Comparison of density, band gap, volume per atom and effective electron mass across crystals of space group Amm2

This page collects the density, band gap, volume per atom and effective electron mass of 7 crystals of space group Amm2, as calculated with PBEsol in the unnamed code.

| crystal | density (g/cm³) | band gap (eV) | volume per atom (Å³) | electron mass (mₑ) |
|---|---|---|---|---|
| ZrTiAl4O10 | 4.0 | 3.189 | 10.64 | 3.829 |
| ZrHf3O8 | 9.5 | 4.355 | 10.99 | 0.850 |
| KLaZr2O6 | 5.4 | 3.208 | 14.01 | 0.720 |
| Ba3ZrTi2O9 | 6.2 | 2.127 | 13.22 | 0.645 |
| Ba2Na3SrP3 | 3.6 | 0.997 | 26.55 | 0.342 |
| Ag5PS4Cl2 | 5.2 | 1.339 | 20.52 | 0.222 |
| MgZn2CdO4 | 5.1 | 0.674 | 13.38 | 0.175 |

There is a general tendency here: where the effective electron mass is larger, the band gap is usually larger as well. This does not hold for ZrTiAl4O10 and ZrHf3O8. The effective electron mass of ZrTiAl4O10 is larger (3.829 mₑ against 0.850 mₑ), but its band gap of 3.189 eV is smaller than the 4.355 eV of ZrHf3O8. The band gap ranges from 0.674 eV for MgZn2CdO4 up to 4.355 eV for ZrHf3O8.